**Results for crystals that contain cobalt: mean nearest-neighbour distance and density**

For 10 crystals that contain cobalt, the mean nearest-neighbour distance and density were calculated with MACE-MPA-0 in MACE. The values are collected in the following table. The column with the mean atomic mass is derived from the formula and not from any calculation.

```
crystal,mean nearest-neighbour distance (Å),mean atomic mass (u),density (g/cm³)
Hf6CoBi2 (P-62m),2.8283,171.98,13.40
Ta5Co11 (P4mm),2.5798,97.06,12.62
Ti4FeCoIr2 (R-3m),2.6279,86.34,10.02
CoAg5Pd3Sn3 (P3m1),2.7677,106.14,9.94
Nb3Co5Ni3 (Cm),2.5470,68.13,8.97
Al4CoPtRh2 (P4/mmm),2.5626,70.97,8.84
Mn2CoGe (F-43m),2.4902,60.36,8.43
GaCo3N (Pm-3m),2.0296,52.11,8.21
Co2Ni4PtIrSi8 (Cm),2.3159,60.29,7.86
Sr2CoReO6 (I4/m),2.0868,51.64,6.62
```

A crystal with a higher mean atomic mass usually also has a larger mean nearest-neighbour distance, with some exceptions. One counterexample is Ta5Co11, whose mean atomic mass of 97.06 u is higher than that of Ti4FeCoIr2 (86.34 u). Its mean nearest-neighbour distance of 2.5798 Å is nevertheless smaller than the 2.6279 Å found for Ti4FeCoIr2. Among these crystals, Hf6CoBi2 has the largest mean nearest-neighbour distance, at 2.8283 Å, and GaCo3N the smallest, at 2.0296 Å.